We computed formation energy and mean nearest-neighbour distance with revPBE in VASP 6.6.1 for 7 crystals that contain bismuth, and the table gives the results. The mean atomic mass in the table is not a calculated result: it follows directly from the chemical formula.

| crystal | formation energy (eV/atom) | mean nearest-neighbour distance (Å) | mean atomic mass (u) |
|---|---|---|---|
| RhBi2 (P2_1/c) | -0.17 | 2.747 | 174 |
| SnPbBiSb (R3m) | 0.14 | 3.190 | 164 |
| SnPbBiAs (R3m) | 0.13 | 2.901 | 152 |
| SnPbBiP (R3m) | 0.22 | 2.835 | 141 |
| Sr4Sn2BiSbP4 (I4mm) | -0.69 | 2.716 | 87 |
| ScBiN2 (C2/m) | -0.32 | 2.290 | 70 |
| KHf2BiO6 (Amm2) | -2.55 | 2.155 | 70 |

Looking at the mean nearest-neighbour distance, SnPbBiSb sits at the top with 3.190 Å, while KHf2BiO6 is at the bottom with 2.155 Å. The formation energy and the mean nearest-neighbour distance move in the same direction for most of these crystals, with a higher formation energy generally meaning a larger mean nearest-neighbour distance. The tendency does not hold for SnPbBiP and SnPbBiSb. The formation energy is 0.22 eV/atom for SnPbBiP and 0.14 eV/atom for SnPbBiSb, while the mean nearest-neighbour distance is 2.835 Å and 3.190 Å respectively, so the mean nearest-neighbour distance of SnPbBiP is smaller. Look at SnPbBiP 2.835 Å, SnPbBiAs 2.901 Å, SnPbBiSb 3.190 Å: a single element moves down its group, and the mean nearest-neighbour distance goes up every time.